This entry covers 13 crystals with the Heusler structure. Their maximum zone-centre phonon frequency without LO shift, minimum optical phonon frequency and lattice parameter a come from PET-OMat-S calculations run in UPET.

```
crystal  max. phonon at Γ, no LO shift (cm⁻¹)  min. optical phonon at Γ (cm⁻¹)  a (Å)
TaNbAl2                                 290.9                             64.3  6.459
Li2InCu                                 375.5                             84.7  6.294
Cd2AgRh                                 151.7                             98.7  6.600
Mn2ReSn                                 239.7                             80.5  6.077
NaLi2P                                  339.1                            180.5  6.244
Ac2ZnPb                                  85.1                             67.8  8.120
AlFe2Mo                                 338.2                            176.9  5.843
V2FeSi                                  354.0                            136.1  5.843
Ta2InMo                                 191.5                             85.2  6.631
CuAg2Sn                                 134.1                             81.9  6.612
AlRu2Mo                                 300.0                            172.3  6.109
Al2NiCu                                 302.6                            142.8  5.851
LiCd2Ru                                 310.3                            128.2  6.496
```

The lattice parameter a mostly falls as the maximum zone-centre phonon frequency without LO shift rises. Li2InCu and Al2NiCu go against this: Li2InCu has a maximum zone-centre phonon frequency without LO shift of 375.5 cm⁻¹ and Al2NiCu one of 302.6 cm⁻¹, but the lattice parameter a is 6.294 Å for Li2InCu and 5.851 Å for Al2NiCu, so that of Li2InCu is larger. The same break in the trend shows up for LiCd2Ru and Mn2ReSn. Although LiCd2Ru has the higher maximum zone-centre phonon frequency without LO shift of the two (310.3 cm⁻¹ versus 239.7 cm⁻¹), its lattice parameter a (6.496 Å) is larger than that of Mn2ReSn (6.077 Å).